**Density of states near the Fermi level, work function and mean nearest-neighbour distance across single layers**

Take 11 single layers. Their density of states near the Fermi level, work function and mean nearest-neighbour distance, as listed below, were obtained from PBE calculations in SIESTA 5.4.2.

| crystal | DOS within 0.2 eV of the Fermi level (states/eV per atom) | work function (eV) | mean nearest-neighbour distance (Å) |
|---|---|---|---|
| FeCuO4 | 0.305 | 7.9 | 1.860 |
| WMoSe6 | 0.416 | 4.8 | 2.414 |
| VSnS4 | 0.436 | 6.1 | 2.444 |
| NbWS4 | 0.450 | 5.9 | 2.441 |
| HfVS4 | 0.471 | 6.0 | 2.443 |
| SnTe2 | 0.477 | 5.1 | 3.001 |
| ZrVSe2S2 | 0.519 | 5.6 | 2.490 |
| HfMoTe2Se2 | 0.648 | 4.9 | 2.696 |
| CoPd5Br2 | 1.232 | 5.2 | 2.700 |
| CoPd5I2 | 1.240 | 4.5 | 2.725 |
| PdBr2 | 2.328 | 5.5 | 2.670 |

The density of states near the Fermi level and the mean nearest-neighbour distance tend to move together. A higher density of states near the Fermi level usually comes with a larger mean nearest-neighbour distance. There can be exceptions. Compare PdBr2 with SnTe2. The density of states near the Fermi level is 2.328 states/eV per atom for PdBr2 and 0.477 states/eV per atom for SnTe2. The mean nearest-neighbour distance is 2.670 Å for PdBr2 and 3.001 Å for SnTe2. So here the trend breaks, since the mean nearest-neighbour distance of PdBr2 is smaller. SnTe2 has the largest mean nearest-neighbour distance here, 3.001 Å. FeCuO4 has the smallest, 1.860 Å.